# Computed mean nearest-neighbour distance and surface energy for a set of films with (001) faces

The 10 films with (001) faces below are listed with their mean nearest-neighbour distance and surface energy, computed by PET-OMat-S in UPET.

```
crystal       crystal structure    film  mean nearest-neighbour distance (Å)  surface energy (J/m²)
FeB4(001)                  Pnnm   6.0 Å                                1.737                    2.5
IrO2(001)                rutile   6.4 Å                                1.922                    2.2
MgO(001)              rock salt   8.4 Å                                2.120                    0.9
Ta2NbC3(001)             I4/mmm  13.4 Å                                2.194                    1.1
Si(001)                I4_1/amd   7.9 Å                                2.405                    0.8
V3Cu2(001)               I4/mmm  20.6 Å                                2.544                    1.9
CdCl2(001)                 Pnnm   7.8 Å                                2.554                    0.1
ZrAs2(001)                 Pnma   4.6 Å                                2.637                    0.9
Al5Ni(001)                 P2/m   6.5 Å                                2.651                    0.8
BaSi(001)                  Cmcm  10.2 Å                                2.880                    0.5
```

Of the crystals listed, FeB4(001) has the highest surface energy (2.5 J/m²) and CdCl2(001) the lowest (0.1 J/m²). The table shows a broad inverse relation between surface energy and mean nearest-neighbour distance: a higher surface energy usually accompanies a smaller mean nearest-neighbour distance. An exception is V3Cu2(001): its surface energy is higher than that of MgO(001) (1.9 J/m² against 0.9 J/m²), yet its mean nearest-neighbour distance is larger (2.544 Å against 2.120 Å).